## Results for crystals of space group R3: band gaps

Calculated quantities: band gaps. Set: 8 crystals of space group R3. Method: r2SCAN+rVV10. Program: VASP 6.6.1. The crystal structures were relaxed beforehand with PBE. Unlike the other quantities, the mean atomic mass requires no calculation of the crystal. It is fixed by the formula.

| crystal | band gap (eV) | mean atomic mass (u) |
|---|---|---|
| InFe3O6 | 1.5 | 37.83 |
| HfZn2SiO6 | 3.9 | 43.33 |
| Ba3Mg2CdB3O9F3 | 3.9 | 38.40 |
| Ta3Co3RuGe | 0.0 | 111.67 |
| Zr2FeCuO6 | 0.3 | 39.78 |
| Al2GaInSe6 | 0.5 | 71.23 |
| Zr3Ge3N8 | 1.4 | 43.12 |
| Ba3Mg2ZnB3O9F3 | 4.3 | 36.16 |

The largest value of band gap is found for Ba3Mg2ZnB3O9F3, the smallest for Ta3Co3RuGe. The two values are 4.3 eV and 0.0 eV. A larger band gap is mostly accompanied by a lower mean atomic mass. HfZn2SiO6 and Zr2FeCuO6 deviate from this tendency. HfZn2SiO6 has the larger band gap of the two (3.9 eV against 0.3 eV), yet its mean atomic mass is higher than that of Zr2FeCuO6 (43.33 u against 39.78 u). Averaged over the 5 crystals that contain oxygen, the band gap is 2.8 eV. Averaged over the rest, it is 0.6 eV. These results do not establish that all listed crystals can be made, and some of them exist only on paper.